# Values of formation energy, volume per atom and density for a set of crystals that contain lead

For 9 crystals that contain lead, I calculated the formation energy, volume per atom and density with PET-MAD-S 1.6 in UPET, and the results are in the table below. Unlike the other columns, the mean atomic mass is simply worked out from the formula. Keep in mind that some of these crystals exist only on paper, and the calculations say nothing about whether each one can be made.

```
crystal              formation energy (eV/atom)  volume per atom (Å³)  density (g/cm³)  mean atomic mass (u)
CdPbTe2 (Fd-3m)                           -0.47                31.447              7.6                 143.7
Hf2Si3PbN8 (C2)                           -0.91                11.976              7.5                  54.3
CdPb2SeS2 (P3m1)                          -0.69                25.323              7.3                 111.7
BaPb (Cmcm)                               -0.81                42.099              6.8                 172.3
LiBe2GePb (P4/nmm)                         0.18                16.792              6.0                  61.0
Pb2BiSbS6 (C2/m)                          -0.33                26.038              6.0                  93.8
Si5Pb3 (Amm2)                              0.35                27.037              5.9                  95.3
Zn3PbTe2Se2 (R3m)                         -0.45                30.232              5.6                 102.1
Rb2CdPbBr6 (P4/mmm)                       -1.52                37.658              4.3                  97.0
```

BaPb has the largest volume per atom in the table, at 42.099 Å³, and Hf2Si3PbN8 the smallest, at 11.976 Å³. There is a tendency for a higher mean atomic mass to come with a larger volume per atom. Compare CdPb2SeS2 with Si5Pb3. The mean atomic mass of CdPb2SeS2 is higher (111.7 u against 95.3 u), and still its volume per atom of 25.323 Å³ is smaller than that of Si5Pb3, which is 27.037 Å³.